### Computed effective hole masses of selected crystals that contain barium

In the table, calculated values of the effective hole masses are given for 9 crystals that contain barium. The calculations were performed with CP2K at the PBE level. The crystal structures had been relaxed beforehand with PBEsol. The mean atomic mass was determined from the formula of each crystal, not from the calculations.

```
crystal     structure  mean atomic mass (u)  hole mass (mₑ)
Ba3AlAs3         Cmce                 94.82             0.7
Ba2IBrF2         P4mm                 86.58             1.1
BaSrAg4O4       I-4m2                 72.04             0.6
Ba3ZrPb2O9      P-3m1                 70.77             1.1
BaSn2PbO6        Amm2                 67.79             1.4
BaZrSnPbO6       Pmmm                 65.05             0.6
Ba2HfTiO6       Fm-3m                 59.70             1.1
Ba3Nb2SnO9      P-3m1                 57.37             0.5
BaTi2PbO6       Fm-3m                 53.63             0.8
```

The effective hole mass ranges from 0.5 mₑ for Ba3Nb2SnO9 to 1.4 mₑ for BaSn2PbO6. From the values obtained, no clear connection between the mean atomic mass and the effective hole mass is found. The mean atomic mass of BaSrAg4O4, 72.04 u, is close to that of Ba3ZrPb2O9, 70.77 u. The effective hole mass, however, is 0.6 mₑ for BaSrAg4O4 and 1.1 mₑ for Ba3ZrPb2O9.